For 7 crystals of four elements, the band gap, effective electron mass and effective hole mass were calculated with PBEsol+U using Quantum ESPRESSO 7.5, and the results are gathered in the following table. The calculations start from crystal structures that had already been relaxed with PBEsol.

```
crystal	structure	band gap (eV)	electron mass (mₑ)	hole mass (mₑ)
Na3Co3GeO8	P2/m	2.38	1.036	3.1
Mg4SiGeO8	F-43m	3.91	0.360	2.1
Mg2TiSnO6	R3	3.33	0.646	1.8
CuPb2BrO2	R-3m	1.89	0.560	1.0
MgZn2CdO4	Ima2	1.01	0.202	0.7
ZnPbSeS	P3m1	0.63	0.407	0.5
CuTeCN	R3m	1.56	0.677	0.3
```

The largest effective hole mass in the table is found for Na3Co3GeO8, namely 3.1 mₑ, and the smallest for CuTeCN, namely 0.3 mₑ. The effective hole mass and the band gap broadly move together in this set, so that crystals with a larger effective hole mass mostly show a larger band gap as well. Na3Co3GeO8 runs against this tendency: its effective hole mass of 3.1 mₑ is larger than that of Mg4SiGeO8 (2.1 mₑ), yet its band gap, 2.38 eV, is smaller than the 3.91 eV found for Mg4SiGeO8.

Calculations of this kind cannot show whether all of these crystals can actually be made, and some of them exist only on paper.